The formation energy, minimum optical phonon frequency and elastic constant C12 of crystals of space group P3m1

None of the numbers in this table were measured. They are the formation energy, minimum optical phonon frequency and elastic constant C12 of 8 crystals of space group P3m1, computed with SevenNet-0 in SevenNet.

| crystal | formation energy (eV/atom) | min. optical phonon at Γ (cm⁻¹) | C12 (GPa) |
|---|---|---|---|
| NiPtRu2 | 0.07 | 53 | 269 |
| ZrVCN | −0.66 | 98 | 188 |
| Al3CuPt | −0.63 | 87 | 107 |
| Ni3Si5Sb | −0.33 | 39 | 96 |
| MgZn2Cd3O6 | −1.41 | 32 | 83 |
| Cd2AsCl | −0.45 | 37 | 36 |
| Cd2AsBr | −0.40 | 34 | 28 |
| Cd2AsI | −0.33 | 29 | 27 |

There is a general tendency in the table for a higher minimum optical phonon frequency to go along with a higher elastic constant C12. The tendency does not hold everywhere. Compared with NiPtRu2, ZrVCN has a higher minimum optical phonon frequency (98 cm⁻¹ against 53 cm⁻¹) but a lower elastic constant C12 (188 GPa against 269 GPa).